What this table holds is the density of states near the Fermi level and work function of 12 films with (100) faces. None of it is measured: every value comes from PBEsol calculations run in GPAW. The geometries used here come from an earlier relaxation with PBE.

```
crystal          crystal structure                    film  DOS within 0.2 eV of the Fermi level (states/eV per atom)  work function (eV)
ZnAuGe2(100)                Pmn2_1                   8.0 Å                                                       0.34                 4.6
Si2GeC(100)                 Pmn2_1                   5.0 Å                                                       0.34                 5.0
In2Au(100)                  P4/nmm                   3.5 Å                                                       0.40                 4.0
CoAuSi2(100)                Pmn2_1                   3.5 Å                                                       0.42                 4.5
Ge2Sn3(100)                 P4/mbm                   4.0 Å                                                       0.45                 4.5
NiSi(100)                        –  8 Å, Si at the surface                                                       0.55                 4.9
NiGe(100)                     Pnma                   8.1 Å                                                       0.57                 4.7
PdBi2(100)                  I4/mmm                   5.0 Å                                                       0.58                 4.1
TiGa3(100)                  I4/mmm                   5.7 Å                                                       0.86                 4.4
BaSn(100)                     Cmcm                   8.1 Å                                                       1.11                 3.2
MgZr2TiBi2(100)               Immm                   4.2 Å                                                       1.19                 3.6
HfW(100)                      Cmmm                   8.3 Å                                                       1.23                 3.7
```

If you sort by work function, the densities of states near the Fermi level tend to drop as you go, so a larger work function mostly goes with a lower density of states near the Fermi level. An exception is NiGe(100): its work function is larger than that of In2Au(100) (4.7 eV against 4.0 eV), yet its density of states near the Fermi level is higher (0.57 states/eV per atom against 0.40 states/eV per atom). Averaged over the 3 crystals that contain gold, the density of states near the Fermi level is 0.39 states/eV per atom. For the remaining ones it is 0.76 states/eV per atom.